We report the maximum atomic spin moments of 11 crystals of space group I-42m, calculated at the PBE level with GPAW 26.7.0. All structures had been relaxed with PBEsol before these calculations. Mean atomic masses are taken from the chemical formulas rather than from the calculations.

| crystal | max. spin moment of an atom (μB) | mean atomic mass (u) |
|---|---|---|
| MnTl2GeTe4 | 4.0 | 130.8 |
| MnIn2SnTe4 | 4.0 | 114.2 |
| MnIn2PbTe4 | 3.9 | 125.3 |
| MnCu2SnS4 | 3.9 | 53.6 |
| MnCu2PbS4 | 3.1 | 64.7 |
| FeCu2GeS4 | 2.9 | 48.0 |
| Na4ZnCdFe2As4 | 2.7 | 56.8 |
| Cs6ZnCoCl10 | 2.3 | 70.9 |
| Mn6Ga2Fe6AsP | 2.0 | 56.9 |
| CoCu2GeS4 | 1.8 | 48.4 |
| SrCaRu2O6 | 1.2 | 42.6 |

Crystals with a larger maximum atomic spin moment tend to have a higher mean atomic mass as well. Compare MnCu2SnS4 and Cs6ZnCoCl10: the maximum atomic spin moment is larger for MnCu2SnS4 (3.9 μB against 2.3 μB), while the mean atomic mass of MnCu2SnS4 is lower (53.6 u against 70.9 u). The 3 crystals that contain tellurium have a mean maximum atomic spin moment of 4.0 μB, compared with 2.5 μB for the rest.